Results for films with (001) faces: minimum direct gap, electron affinity and ionisation energy

I calculated the minimum direct gap, electron affinity and ionisation energy of 10 films with (001) faces with r2SCAN, using the unnamed plane-wave code, and the values are collected below. I used structures that had been relaxed beforehand with PBEsol.

| crystal | crystal structure | film | minimum direct gap (eV) | electron affinity (eV) | ionisation energy (eV) |
|---|---|---|---|---|---|
| HfO2(001) | – | 10 Å, O at the surface | 4.21 | 3.397 | 7.58 |
| HfTiO4(001) | C2/m | 21.6 Å | 3.28 | 3.436 | 6.46 |
| HfGeO4(001) | I4_1/a | 10.5 Å | 4.62 | 3.482 | 7.91 |
| SiGe(001) | C2/c | 11.1 Å, H-capped | 1.35 | 3.608 | 4.96 |
| Ge(001) | Cmcm | 19.8 Å, H-capped | 0.57 | 3.844 | 4.33 |
| Hf2SO3(001) | – | 10 Å, S at the surface | 3.24 | 4.190 | 7.29 |
| HfSe2(001) | P2_1/c | 9.7 Å | 1.35 | 4.226 | 5.48 |
| ZrS2(001) | P2_1/c | 15.6 Å | 1.36 | 4.413 | 5.64 |
| NiP2(001) | Pa-3 | 5.4 Å | 0.56 | 4.785 | 5.11 |
| WPbS4(001) | I4_1/a | 7.8 Å | 1.18 | 5.124 | 6.26 |

The electron affinity and the minimum direct gap tend to run against each other: a larger electron affinity mostly comes with a smaller minimum direct gap. Compared with Ge(001), ZrS2(001) has a larger electron affinity (4.413 eV against 3.844 eV) and still a minimum direct gap that is larger (1.36 eV against 0.57 eV). The electron affinity ranges from 3.397 eV for HfO2(001) to 5.124 eV for WPbS4(001). Averaged over the 3 crystals that contain sulfur, the electron affinity is 4.576 eV, against 3.825 eV for the rest. Hf2SO3(001) and HfSe2(001) have nearly the same electron affinity (4.190 eV and 4.226 eV) but clearly different minimum direct gaps (3.24 eV and 1.35 eV).